For this sheet I ran PBEsol calculations in VASP on 12 crystals of space group P-3m1 that contain bromine. The table gives the resulting band gap, volume per atom and density.

| crystal | band gap (eV) | volume per atom (Å³) | density (g/cm³) |
|---|---|---|---|
| Cs3SnPb2Br9 | 0.980 | 39.726 | 4.6 |
| Rb3BrCl2 | 4.425 | 36.648 | 3.1 |
| K3BrCl2 | 4.529 | 31.995 | 2.3 |
| Cs2ZrHfBr6 | 0.000 | 31.397 | 5.4 |
| Rb2CuSbBr6 | 1.506 | 31.255 | 4.4 |
| Cs2HfVBr6 | 0.000 | 30.010 | 5.4 |
| Rb2LiRhBr6 | 1.362 | 29.295 | 4.3 |
| SrHfBr2 | 0.000 | 23.574 | 7.5 |
| Na3BrCl2 | 4.170 | 23.221 | 2.6 |
| Na2CuBr3 | 1.379 | 22.982 | 4.2 |
| Ac2AsH2Br | 1.218 | 22.003 | 7.7 |
| Li2CuBr3 | 2.040 | 19.310 | 4.5 |

Crystals with a higher density mostly have a smaller band gap. Not every pair follows this. For Ac2AsH2Br the density is 7.7 g/cm³ and for Cs2ZrHfBr6 it is 5.4 g/cm³, so Ac2AsH2Br has the higher density, yet the band gap of Ac2AsH2Br, 1.218 eV, is larger than that of Cs2ZrHfBr6, 0.000 eV.